The table gives net spin moment per atom and lattice parameter c for 6 crystals of space group Pmc2_1 that contain silicon, calculated with PBE+U in VASP 6.6.1.

```
crystal     net moment per atom (μB)  c (Å)
Gd2PdIrSi2                      2.40   7.08
Eu2Zn3Si                        2.40   7.55
Eu4SiGeS8                       2.00   8.75
Mg3FeSi2O8                      0.29  10.40
Mg3NiSi2O8                      0.14  10.25
FeNi3Si2O8                      0.00  10.36
```

Broadly, net spin moment per atom falls as lattice parameter c rises. The tendency fails for Mg3FeSi2O8 and Mg3NiSi2O8: lattice parameter c 10.40 Å against 10.25 Å, net spin moment per atom 0.29 μB against 0.14 μB. The crystal with the larger lattice parameter c, Mg3FeSi2O8, has the larger net spin moment per atom. At the ends of the lattice parameter c range stand Gd2PdIrSi2, with 7.08 Å, and Mg3FeSi2O8, with 10.40 Å.